Collected here are 11 crystals that contain titanium together with their density of states near the Fermi level and Fermi velocity, as calculated in Elk with PBEsol. The column with the mean atomic mass comes from the formula of each crystal, not from the calculations.

| crystal | structure | DOS within 0.2 eV of the Fermi level (states/eV per atom) | mean atomic mass (u) | mean Fermi velocity (×10⁵ m/s) |
|---|---|---|---|---|
| Ti2Zn | I4/mmm | 1.08 | 54 | 2.48 |
| TiZn2Ni | Heusler | 0.51 | 59 | 2.88 |
| Ti2AlMo | Heusler | 0.71 | 55 | 3.17 |
| TiMoSi2 | R-3m | 0.61 | 50 | 3.47 |
| TiSi | rock salt | 0.30 | 38 | 3.51 |
| TiIr3 | I4/mmm | 0.73 | 156 | 3.86 |
| TiTaNb2 | P4mm | 1.61 | 104 | 3.98 |
| TiVC2 | R-3m | 0.41 | 31 | 4.20 |
| TiAl3 | I4/mmm | 0.44 | 32 | 4.61 |
| TiMo2 | Fmmm | 1.03 | 80 | 4.68 |
| TiTaGe2 | Pmm2 | 0.45 | 94 | 5.69 |

Crystals with a higher density of states near the Fermi level tend to have a higher mean atomic mass as well. Not every pair fits, however. Compared with TiTaGe2, Ti2Zn has the higher density of states near the Fermi level, 1.08 states/eV per atom against 0.45 states/eV per atom, and still its mean atomic mass of 54 u is lower than the 94 u of TiTaGe2. The highest density of states near the Fermi level belongs to TiTaNb2 (1.61 states/eV per atom) and the lowest to TiSi (0.30 states/eV per atom).